## Density and density of states near the Fermi level of crystals that contain selenium

For 10 crystals that contain selenium the table gives density and density of states near the Fermi level. The numbers were calculated with PBE, run in VASP. No calculation is needed for the mean atomic mass, since the formula fixes it.

```
crystal    structure  density (g/cm³)  DOS within 0.2 eV of the Fermi level (states/eV per atom)  mean atomic mass (u)
MnHgSe2         P3m1            6.107                                                      0.032                 103.4
Cd3PbSe4       Pm-3m            7.066                                                      0.155                 107.5
Cd2SnSe3      I4/mmm            6.421                                                      0.191                  96.7
ZrSnSe4        P-4m2            5.633                                                      0.209                  87.6
Zr2As3Se        P4mm            6.827                                                      0.214                  81.0
Pd2Te2SeS         Pm            7.321                                                      0.421                  96.5
TaSbSe5         I4mm            3.524                                                      0.454                  99.7
Pd4Se        P-42_1c           10.363                                                      0.492                 100.9
Nb2Se5        I4/mmm            3.421                                                      0.548                  83.0
ZrTaSe2        P-6m2            8.183                                                      1.012                 107.5
```

In this table, density of states near the Fermi level and density show no clear relation. ZrTaSe2 has the highest density of states near the Fermi level in the table, 1.012 states/eV per atom, while MnHgSe2 has the lowest, 0.032 states/eV per atom.

The volumes come from PBE, which usually puts them slightly above measured values. As a result, densities are slightly too low.